The following table collects calculated defect formation energy, maximum gap near the Fermi level and maximum shift of a host atom for 7 indium interstitials. We obtain them with PBE in VASP.

```
crystal,crystal structure,defect,defect formation energy (eV),max. gap near the Fermi level (eV),max. shift of a host atom (Å)
AlInAs2,R3m,"In interstitial, cell of 29 atoms",3.086,0.255,0.369
NaSrIn3P4,P-43m,"In interstitial, cell of 37 atoms",0.915,0.257,1.639
ScAlIn2O6,Cm,"In interstitial, cell of 31 atoms",3.338,0.667,0.920
GaIn3O6,R3,"In interstitial, cell of 41 atoms",4.916,0.841,0.681
InAlN2,R3m,"In interstitial, cell of 29 atoms",6.751,0.920,1.560
AlGaIn2O6,P-6m2,"In interstitial, cell of 31 atoms",5.662,1.171,2.338
Al3InO6,R3,"In interstitial, cell of 41 atoms",9.942,2.454,0.480
```

When we move to crystals whose defect formation energy is higher, the maximum gap near the Fermi level mostly becomes larger too. Compare the In interstitial in AlInAs2 with the In interstitial in NaSrIn3P4: the defect formation energy is 3.086 eV for the In interstitial in AlInAs2 and 0.915 eV for the In interstitial in NaSrIn3P4, while the maximum gap near the Fermi level is 0.255 eV and 0.257 eV. So the crystal with the higher defect formation energy here has the smaller maximum gap near the Fermi level. The defect formation energy ranges from 0.915 eV for the In interstitial in NaSrIn3P4 to 9.942 eV for the In interstitial in Al3InO6.

The defect energies refer to neutral defects, with atoms exchanged with the pure elements.